# Crystals of three elements: computed densities of states near the Fermi level

The table summarizes the densities of states near the Fermi level computed for 11 crystals of three elements, using the PBEsol method as implemented in GPAW 26.7.0. Structural relaxation was performed separately, using PBE, before the properties were computed. The values of the mean atomic mass are derived from the composition alone and are not results of the calculations.

| crystal | DOS within 0.2 eV of the Fermi level (states/eV per atom) | mean atomic mass (u) |
|---|---|---|
| NbV2Si6 (C222) | 0.512 | 40.4 |
| TiMoS5 (Pm) | 0.595 | 43.4 |
| Rb2Sn2O5 (P4/mmm) | 0.112 | 54.3 |
| CoNiAs2 (P-3m1) | 0.685 | 66.9 |
| SrNi2Ge2 (I4/mmm) | 0.642 | 70.1 |
| SrNi2As2 (I4/mmm) | 0.642 | 71.0 |
| MnInNi2 (Heusler) | 0.694 | 71.8 |
| TaIrO4 (Cmmm) | 0.259 | 72.9 |
| Mn6PdIr (P-6m2) | 0.757 | 78.5 |
| W2MoN3 (Amm2) | 0.531 | 84.3 |
| HfWN2 (P3m1) | 0.264 | 97.6 |

Within this table, the density of states near the Fermi level shows no systematic dependence on the mean atomic mass. With 0.757 states/eV per atom, the density of states near the Fermi level of Mn6PdIr is the highest in the set. The lowest density of states near the Fermi level, 0.112 states/eV per atom, is calculated for Rb2Sn2O5.